Density, minimum direct gap and volume per atom across crystals of four elements

Listed are 16 crystals of four elements with their density, minimum direct gap and volume per atom, as calculated with PBE+D3 in SIESTA 5.4.2. Unlike the other columns, the mean atomic mass comes from the formula alone.

```
crystal      structure  mean atomic mass (u)  density (g/cm³)  minimum direct gap (eV)  volume per atom (Å³)
BiSb3Te3Se3        R3m                 119.4             6.45                    0.203                 30.72
Zn3PbTe2Se2         Cm                 102.1             5.82                    1.363                 29.13
MgZn2CdTe4       P-4m2                  97.2             5.21                    1.413                 31.00
Cs2LiBiBr6       Fm-3m                  96.1             4.49                    3.068                 35.52
In4TeSeS2         P3m1                  91.2             5.04                    0.206                 30.07
Sb2IBrO2          P4mm                  80.4             6.03                    1.496                 22.12
Zn3CdTe2S2        Cmm2                  78.5             5.05                    0.806                 25.79
BaCaMg4Sb4        P2/m                  76.2             4.20                    1.008                 30.14
LuAuH2F2           R3m                  68.7             8.06                    0.529                 14.14
Mg3CdI2N2         Cmm2                  58.4             4.27                    1.017                 22.70
BaCaMg4As4        P2/m                  57.4             3.82                    1.270                 24.98
Al2GaInP4          R3m                  45.3             3.40                    1.272                 22.13
MgZnSn2O6           R3                  42.3             5.93                    1.773                 11.86
MgZnCdO3          P3m1                  41.7             5.10                    0.573                 13.58
Al2GaInO6           R3                  33.5             5.58                    2.794                  9.95
KNaH2O2             Pm                  16.0             2.04                    2.944                 13.02
```

Cs2LiBiBr6 has the largest volume per atom in the table, 35.52 Å³. The smallest volume per atom, 9.95 Å³, belongs to Al2GaInO6. A higher mean atomic mass generally goes with a larger volume per atom in this set. An exception: the mean atomic mass of Sb2IBrO2 is higher than that of BaCaMg4As4 (80.4 u against 57.4 u), whereas its volume per atom is smaller (22.12 Å³ against 24.98 Å³).